Calculated net spin moments per atom of crystals that contain niobium

For 14 crystals that contain niobium, net spin moments per atom were calculated with AM05 using SIESTA. The results are given below. All structures were first relaxed with PBEsol and then used as input. Mean atomic masses are derived from the formulas, not from the calculations.

```
crystal    structure  net moment per atom (μB)  mean atomic mass (u)
NbVO4         P2_1/m                     0.324                  34.6
NbCrO4         I-4m2                     0.488                  34.8
NbMnSn2         P2_1                     0.684                  96.3
Nb3Ru3CN5       P4mm                     0.000                  55.3
NbMnO4         I-4m2                     0.645                  35.3
TiNbCo6        P-6m2                     0.000                  61.8
HfTi2NbO8       P422                     0.079                  41.3
TiNbCo4        F-43m                     0.004                  62.8
NbCo       CsCl type                     0.000                  75.9
TiNbO4         I-4m2                     0.092                  34.1
Nb2CoCu       P4/mmm                     0.390                  77.1
TaNbCo4         R-3m                     0.064                  84.9
NbCo4W         F-43m                     0.080                  85.4
Nb2MnCrP2     Pmn2_1                     0.462                  59.1
```

In this table, mean atomic mass and net spin moment per atom appear unrelated. NbCo and Nb2CoCu have nearly the same mean atomic mass (75.9 u and 77.1 u) but clearly different net spin moments per atom (0.000 μB and 0.390 μB).